This table holds transverse speed of sound, volume per atom, elastic constant C44 and elastic constant C12 for 7 crystals of three elements. The values come from PBEsol calculations in VASP.

\begin{tabular}{lrrrr}
\hline
crystal & transverse speed of sound (km/s) & volume per atom (Å³) & C44 (GPa) & C12 (GPa) \\
\hline
MgPbSe2 (R-3m) & 2.15 & 24.3 & 39.9 & 36.65 \\
Tl2SnF6 (Fm-3m) & 0.94 & 17.9 & 5.7 & 16.47 \\
ScInCu2 (Heusler) & 2.61 & 15.8 & 79.8 & 93.06 \\
ZrSiC2 (P3m1) & 3.39 & 13.2 & 32.4 & 93.85 \\
GaIn3N4 (Pm-3m) & 3.62 & 11.9 & 130.6 & 132.08 \\
NaPN2 (I-42d) & 5.22 & 10.8 & 117.1 & 40.31 \\
MgNi3C (Pm-3m) & 3.13 & 10.7 & 40.9 & 112.14 \\
\hline
\end{tabular}

The volume per atom ranges from 10.7 Å³ for MgNi3C to 24.3 Å³ for MgPbSe2. The transverse speed of sound tends to be lower where the volume per atom is larger. GaIn3N4 runs against this: its volume per atom is larger than that of MgNi3C (11.9 Å³ against 10.7 Å³), but its transverse speed of sound is higher (3.62 km/s against 3.13 km/s). For NaPN2 and MgNi3C, the volume per atom is close (10.8 Å³, 10.7 Å³), while the transverse speed of sound is not (5.22 km/s, 3.13 km/s).